## Band gaps of crystals that contain selenium

This table holds calculated band gaps for 6 crystals that contain selenium. The calculations used G0W0@PBE and were run in ABINIT. The geometries used here come from a prior LDA relaxation. Mean atomic masses are given from the formula and are not calculation results.

```
crystal	structure	mean atomic mass (u)	band gap (eV)
Cd3Te2Se	P3m1	111.90	0.99
Cu2Se	Pn-3m	68.69	2.06
ZnSe	zinc blende	72.18	2.26
Ag2Se	Pn-3m	98.24	2.69
Mg3SeS2	P-3m1	36.00	3.26
K2Se	antifluorite	52.39	3.94
```

The largest band gap is found for K2Se, with 3.94 eV. The smallest is found for Cd3Te2Se, with 0.99 eV. The mean atomic mass and the band gap tend to move in opposite directions in this table. Ag2Se and Cu2Se go against this tendency. Ag2Se has the higher mean atomic mass of the two (98.24 u against 68.69 u). Yet its band gap is larger: 2.69 eV against 2.06 eV.